Table of minimum direct gaps for crystals that contain selenium

Calculations with PBEsol+D3, performed in GPAW, yield the minimum direct gaps of the 15 crystals that contain selenium listed below. All calculations use structures relaxed beforehand with r2SCAN. Unlike the other columns, the mean atomic mass is obtained from the formula and not from calculation.

```
crystal       structure  mean atomic mass (u)  minimum direct gap (eV)
MgSe           wurtzite                  51.6                      2.5
SrGa2Se4           Cccm                  77.6                      1.9
Zn2PHSe5            P-1                  62.0                      1.8
K6ZnSe4          P6_3mc                  56.0                      1.7
MgZnSe2             R3m                  61.9                      1.6
Be3Cd3SeS5         P3m1                  50.3                      1.5
AlAgSeS      I2_12_12_1                  61.5                      1.5
Na2HgSe2         I4/mmm                  80.9                      1.3
NaInSe2            R-3m                  73.9                      1.2
ZnCdSeS            P3m1                  72.2                      0.7
Cd3Se2S              R3                  87.9                      0.6
Cd4Te3Se          P-43m                 113.9                      0.5
MgCd5Te4Se2        P3m1                 104.6                      0.4
Zn4TeSeS2          P3m1                  66.5                      0.2
BeCd5Te4Se2        P3m1                 103.3                      0.2
```

Averaged over the 4 crystals that contain tellurium, the minimum direct gap is 0.3 eV, compared with 1.5 eV for the others. The minimum direct gap and the mean atomic mass tend to move in opposite directions across the table. Of SrGa2Se4 and Be3Cd3SeS5, it is SrGa2Se4 that has the larger minimum direct gap (1.9 eV, against 1.5 eV for Be3Cd3SeS5). Its mean atomic mass, however, is higher: 77.6 u against 50.3 u.